### Table of calculated mean nearest-neighbour distance and surface energy: films with (010) faces

Calculations with PET-MAD-S 1.6 in UPET 0.3.1 were carried out for 9 films with (010) faces. The resulting mean nearest-neighbour distance and surface energy are summarized in the table.

| crystal | crystal structure | film | mean nearest-neighbour distance (Å) | surface energy (J/m²) |
|---|---|---|---|---|
| Ta2O5(010) | Pmmn | 19.7 Å | 1.912 | 0.8 |
| MgZn3O4(010) | Cm | 8.1 Å | 1.915 | 1.3 |
| HfO2(010) | P2_12_12 | 5.1 Å | 1.970 | 2.8 |
| WMo3N2(010) | Imm2 | 4.2 Å | 2.077 | 2.2 |
| Ga5Sb2As3(010) | Cm | 8.4 Å | 2.480 | 0.6 |
| Ga3Bi2As(010) | Imm2 | 6.5 Å | 2.566 | 0.4 |
| RuSb2(010) | Pnnm | 13.3 Å | 2.610 | 1.3 |
| W3Mo(010) | Cmmm | 6.7 Å | 2.681 | 3.4 |
| BaCl2(010) | Pnma | 4.7 Å | 3.055 | 0.2 |

Values of the surface energy range from 0.2 J/m² for BaCl2(010) to 3.4 J/m² for W3Mo(010). For the crystals considered here, surface energy and mean nearest-neighbour distance vary largely independently of each other.